# Elemental crystals: electron mean free path at 300 K and elastic constant C44

This table holds 6 elemental crystals. For each one it gives the electron mean free path at 300 K and elastic constant C44, as calculated with PBEsol in the unnamed code.

```
crystal   electron mean free path at 300 K (nm)  C44 (GPa)
Nb (bcc)                                      3         19
Tc (hcp)                                      4        147
Re (hcp)                                      6        174
Ba (bcc)                                      9         11
Li (bcc)                                     11         11
K (bcc)                                      38          3
```

The electron mean free path at 300 K ranges from 3 nm for Nb to 38 nm for K. As a rule, the elastic constant C44 is lower where the electron mean free path at 300 K is longer. The rule does not always hold. Nb and Re are a counterexample. With 6 nm against 3 nm, Re has the longer electron mean free path at 300 K. But its elastic constant C44 is higher: 174 GPa, against 19 GPa for Nb.